Using PBE as implemented in VASP, we computed the maximum atomic spin moment and Fermi velocity of 11 crystals of two elements, and the table shows them side by side. The atomic positions and cell shapes were taken from PBEsol relaxations done beforehand. One column stands apart: the mean atomic mass follows from the composition, not from the calculations.

| crystal | structure | mean atomic mass (u) | max. spin moment of an atom (μB) | mean Fermi velocity (×10⁵ m/s) |
|---|---|---|---|---|
| FeNi3 | Cu3Au type | 57.98 | 2.839 | 2.883 |
| Mn3Ga | I4/mmm | 58.63 | 2.646 | 2.900 |
| GaFe3 | Cu3Au type | 59.31 | 2.324 | 2.775 |
| NiCu | CsCl type | 61.12 | 0.207 | 2.211 |
| MnAs | NiAs type | 64.93 | 2.572 | 3.341 |
| CoRu | R-3m | 80.00 | 0.997 | 4.123 |
| CoRh | R-3m | 80.92 | 1.795 | 3.575 |
| MnTe | NiAs type | 91.27 | 3.709 | 3.229 |
| CuRu3 | Cu3Au type | 91.69 | 0.472 | 3.311 |
| NiPt | R-3m | 126.89 | 0.765 | 3.425 |
| MnPt3 | Cu3Au type | 160.04 | 3.698 | 4.202 |

As a rule, though not without exceptions, the Fermi velocity is higher where the mean atomic mass is higher. CuRu3 and CoRu do not fit the pattern. The mean atomic mass of CuRu3, 91.69 u, is higher than that of CoRu, 80.00 u, but its Fermi velocity is lower: 3.311 ×10⁵ m/s versus 4.123 ×10⁵ m/s.